The table lists the minimum direct gap, ionisation energy and electron affinity of 15 films with (11-20) faces. I calculated all values with HSE06@PBE in GPAW. The geometries come from a prior relaxation carried out with r2SCAN.

| crystal | crystal structure | film | minimum direct gap (eV) | ionisation energy (eV) | electron affinity (eV) |
|---|---|---|---|---|---|
| Zn3SeS2(11-20) | P3m1 | 3.9 Å | 3.826 | 6.79 | 3.0 |
| GeSnTeSe(11-20) | R3m | 4.2 Å | 1.796 | 5.08 | 3.7 |
| NaLuS2(11-20) | R-3m | 7.7 Å | 3.670 | 5.81 | 2.1 |
| MgCdS2(11-20) | R3m | 6.1 Å | 3.364 | 6.76 | 3.4 |
| Zn2HgTe3(11-20) | P3m1 | 6.6 Å | 2.070 | 5.61 | 3.5 |
| MgZn2Te3(11-20) | P3m1 | 6.5 Å | 2.785 | 5.87 | 3.3 |
| GaP(11-20) | wurtzite | 3.8 Å | 2.808 | 6.25 | 3.5 |
| MgPbSeS(11-20) | P-6m2 | 7.9 Å | 2.290 | 5.65 | 3.4 |
| Rb2PtC2(11-20) | P-3m1 | 8.2 Å | 1.328 | 3.06 | 1.8 |
| ZnCdTeSe(11-20) | R3m | 6.4 Å | 2.310 | 5.96 | 3.7 |
| Al2InAs3(11-20) | P3m1 | 8.2 Å | 2.114 | 5.61 | 3.8 |
| CdS(11-20) | wurtzite | 8.3 Å | 2.747 | 6.79 | 4.0 |
| Al2GaAs2P(11-20) | P3m1 | 7.9 Å | 2.158 | 5.76 | 3.9 |
| Al2GaAs3(11-20) | P3m1 | 4.0 Å | 2.684 | 5.93 | 3.4 |
| SiC(11-20) | wurtzite | 4.6 Å, H-capped | 4.746 | 6.13 | 1.4 |

Crystals with a higher ionisation energy mostly have a larger minimum direct gap as well. Against this trend, CdS(11-20) has a minimum direct gap of 2.747 eV, which is smaller than the 3.670 eV of NaLuS2(11-20), although its ionisation energy of 6.79 eV is higher than the 5.81 eV of NaLuS2(11-20). Another exception concerns MgCdS2(11-20) and SiC(11-20): MgCdS2(11-20) has the higher ionisation energy (6.76 eV against 6.13 eV), yet its minimum direct gap of 3.364 eV is smaller than the 4.746 eV of SiC(11-20).